What follows is a table of 8 crystals that contain tin. The volume per atom, minimum optical phonon frequency and maximum zone-centre phonon frequency without LO shift in it were calculated at the PBEsol level with the unnamed code. The mean atomic mass column needs no calculation at all, since the formula fixes it.

| crystal | volume per atom (Å³) | min. optical phonon at Γ (cm⁻¹) | mean atomic mass (u) | max. phonon at Γ, no LO shift (cm⁻¹) |
|---|---|---|---|---|
| Zr3Sn (Fm-3m) | 21.4 | 127.4 | 98.1 | 184.16 |
| SnC (wurtzite) | 15.9 | 97.5 | 65.4 | 637.04 |
| IrSnSe (P2_1/c) | 20.0 | 81.0 | 130.0 | 273.12 |
| AlCu2Sn3 (Fmm2) | 18.8 | 70.8 | 85.0 | 180.48 |
| MgCu2SnSe4 (I-42m) | 23.6 | 51.2 | 73.2 | 293.01 |
| Si3Ge3Sn2 (P3m1) | 24.4 | 41.3 | 67.4 | 440.74 |
| GeSn5Se6 (C2/m) | 25.5 | -38.4 | 95.0 | 145.15 |
| GeSnS4 (P-42_1m) | 21.4 | -129.6 | 53.3 | 370.23 |

Of all the entries, GeSn5Se6 has the lowest maximum zone-centre phonon frequency without LO shift (145.15 cm⁻¹), while SnC has the highest (637.04 cm⁻¹). On the whole, mean atomic mass and maximum zone-centre phonon frequency without LO shift move in opposite directions here. Where the mean atomic mass is higher, the maximum zone-centre phonon frequency without LO shift is usually lower. Compare IrSnSe with AlCu2Sn3. Although IrSnSe has the higher mean atomic mass, 130.0 u against 85.0 u, its maximum zone-centre phonon frequency without LO shift of 273.12 cm⁻¹ is higher than that of AlCu2Sn3, 180.48 cm⁻¹. In the phonon table, a negative frequency is how an imaginary frequency is reported. An imaginary mode tells you that the structure is not stable in this form.